We calculated volume per atom and density for 12 crystals of space group P4/mmm with MACE-MPA-0, using MACE, and put the results in the table below. The mean atomic mass is fixed by the formula alone and isn't an output of the calculations.

| crystal | mean atomic mass (u) | volume per atom (Å³) | density (g/cm³) |
|---|---|---|---|
| Ba2YNbO6 | 55.2 | 15.9 | 5.78 |
| Y2Ga8Co | 72.2 | 18.3 | 6.56 |
| Mg2TiSnO6 | 31.1 | 12.2 | 4.23 |
| BaSrTa2O6 | 68.3 | 13.7 | 8.25 |
| Nb3GeO8 | 39.9 | 11.2 | 5.95 |
| Li2ClF | 17.1 | 13.4 | 2.12 |
| LuY2AlN | 78.8 | 21.3 | 6.15 |
| ZrNbC2 | 52.0 | 12.2 | 7.07 |
| InPd5As | 103.1 | 16.7 | 10.27 |
| Ba2NbPbO6 | 67.1 | 16.2 | 6.88 |
| Ba2TaRuO6 | 65.3 | 14.0 | 7.73 |
| Zr3HfN4 | 63.5 | 12.1 | 8.72 |

Of all the crystals listed, LuY2AlN comes out with the largest volume per atom, 21.3 Å³, while Nb3GeO8 has the smallest, 11.2 Å³. In most cases, a crystal with a higher mean atomic mass also has a larger volume per atom. One exception is Zr3HfN4 against Li2ClF: Zr3HfN4 has the higher mean atomic mass (63.5 u versus 17.1 u), but its volume per atom is smaller, 12.1 Å³ versus 13.4 Å³. Compare BaSrTa2O6 with Ba2YNbO6 as well: BaSrTa2O6 has a higher mean atomic mass, 68.3 u against 55.2 u, and still its volume per atom of 13.7 Å³ is smaller than the 15.9 Å³ we get for Ba2YNbO6. Take the 3 crystals that contain yttrium: mean volume per atom 18.5 Å³. The others: mean volume per atom 13.5 Å³.